Crystals that contain barium: refractive index and transverse speed of sound

This page collects calculated refractive index and transverse speed of sound for 6 crystals that contain barium. The calculations used PBEsol as implemented in the unnamed code.

```
crystal,structure,long-wavelength refractive index,transverse speed of sound (km/s)
Ba2SrTi3O9,P-3m1,2.57,4.4
BaZr2PbO6,Fm-3m,2.44,3.5
Ba3Zr2PbO9,P-3m1,2.26,3.5
BaMgSO,Cmcm,2.14,2.8
Ba2CdSe2F2,P-4m2,2.25,2.1
Ba2ClF3,R3m,1.59,1.8
```

Sorting by transverse speed of sound roughly sorts by refractive index too: a higher transverse speed of sound mostly goes with a higher refractive index. The tendency does not hold for BaMgSO and Ba2CdSe2F2. With a transverse speed of sound of 2.8 km/s against 2.1 km/s, BaMgSO still has a refractive index of 2.14, which is lower than the 2.25 of Ba2CdSe2F2. Across the table the transverse speed of sound ranges from 1.8 km/s for Ba2ClF3 to 4.4 km/s for Ba2SrTi3O9.